## A data brief on crystals of space group Cm: shear modulus and volume per atom

The table below gives the shear modulus and volume per atom of 10 crystals of space group Cm, calculated with PET-OMat-S in UPET.

| crystal | shear modulus (GPa) | volume per atom (Å³) |
|---|---|---|
| Si3GeSn | 43.75 | 23.8 |
| SiSnC | 55.27 | 17.1 |
| Zn2Pb3Se2S3 | 11.63 | 28.1 |
| Si9SnC2 | 59.20 | 17.5 |
| GaIn4Sb2As3 | 23.74 | 31.0 |
| Al3Ga3P2N4 | 82.32 | 13.8 |
| Mg3Hg3Se5S | 15.05 | 28.1 |
| Al3Ga3AsN5 | 84.93 | 12.8 |
| CaMg2Al2 | 17.89 | 24.5 |
| Pd8Si5Ge3 | 46.37 | 15.7 |

In most cases, a crystal whose shear modulus is higher has a smaller volume per atom. The trend does not hold for Si9SnC2 and Pd8Si5Ge3. Although Si9SnC2 has a higher shear modulus (59.20 GPa versus 46.37 GPa), its volume per atom is larger, at 17.5 Å³ compared with 15.7 Å³. The shear modulus is highest for Al3Ga3AsN5 and lowest for Zn2Pb3Se2S3, with values of 84.93 GPa and 11.63 GPa. Not all of these crystals have necessarily been made. Calculations like these cannot tell, and some exist only on paper.